This brief collects calculated values of density of states near the Fermi level and work function for 16 films with (100) faces. All calculations were done with PBEsol in SIESTA 5.4.2. These calculations start from structures that had already been relaxed with r2SCAN.

```
crystal,crystal structure,film,DOS within 0.2 eV of the Fermi level (states/eV per atom),work function (eV)
La2Ni2Sn(100),P4/mbm,11.2 Å,0.648,1.95
LaTiO3(100),Pnma,5.6 Å,0.526,2.17
HfSi(100),Pnma,6.8 Å,0.453,2.53
KLaNb2O6(100),I-42m,11.3 Å,0.347,2.77
YScSb(100),P4/nmm,10.7 Å,1.173,2.91
TaW(100),Cmmm,9.6 Å,1.237,3.37
LaCuAuGe2(100),I-4m2,8.5 Å,0.444,3.75
SrCu2Sb2(100),P4/nmm,11.3 Å,0.313,3.77
HfVSi(100),P4/nmm,5.4 Å,1.005,3.80
Ta2W2CN3(100),Imm2,4.4 Å,0.686,4.04
HfTiSi3Ge(100),C2,4.3 Å,0.517,4.04
CrP2(100),C2/m,3.5 Å,0.690,4.78
Cu2As(100),P4/nmm,5.6 Å,0.570,4.82
NiPdSi2(100),P2_1,9.0 Å,0.376,4.92
Cu2SiTe3(100),Imm2,6.3 Å,0.846,5.08
RuWO4(100),Cmmm,10.2 Å,0.677,5.44
```

No clear trend links the work function to the density of states near the Fermi level in the data shown. On average, the density of states near the Fermi level is 0.867 states/eV per atom for the 3 crystals that contain tungsten, and 0.608 states/eV per atom for the rest.